# Results for crystals of three elements, bulk modulus and shear modulus

This log entry collects the bulk modulus and shear modulus of 17 crystals of three elements, calculated at the PET-OMat-S level in UPET.

```
crystal           bulk modulus (GPa)  shear modulus (GPa)
Cr3Ga2W3 (Pmm2)               202.92                  104
FeNi4Pd2 (C2/m)               182.70                   76
VGaO4 (Cmmm)                  173.57                  100
Co3Ni3Pd (R3)                 172.71                   83
Mn5Fe3Pt8 (Amm2)              169.00                   79
Fe3Co3Ni2 (P2/c)              168.03                   63
AlCoNi (Cm)                   167.32                   61
Al2CoNi (P2/m)                164.19                   69
Fe2CoCu (I4/mmm)              157.38                   58
Nb5CrGa2 (P-4m2)              142.44                   47
Pd8Si7Ge (Pm)                 140.02                   50
NiCu2Sn (Amm2)                125.72                   48
LaAlRu (Imma)                  92.00                   35
Si4Ge3C (P-43m)                91.05                   50
La2CuAu (P4/mmm)               57.86                   20
Sn4Se3S5 (R3m)                 36.12                   24
SiSn4Pb3 (Cm)                  32.37                   15
```

As a rule, though with exceptions, the shear modulus is higher in crystals whose bulk modulus is higher. Not every pair follows the tendency. The bulk modulus of Nb5CrGa2 is higher than that of Si4Ge3C (142.44 GPa versus 91.05 GPa), while its shear modulus of 47 GPa is lower than the 50 GPa of Si4Ge3C. Range of shear modulus: from 15 GPa for SiSn4Pb3 up to 104 GPa for Cr3Ga2W3. Mean shear modulus: 29 GPa for the 3 crystals that contain tin, 64 GPa for all others.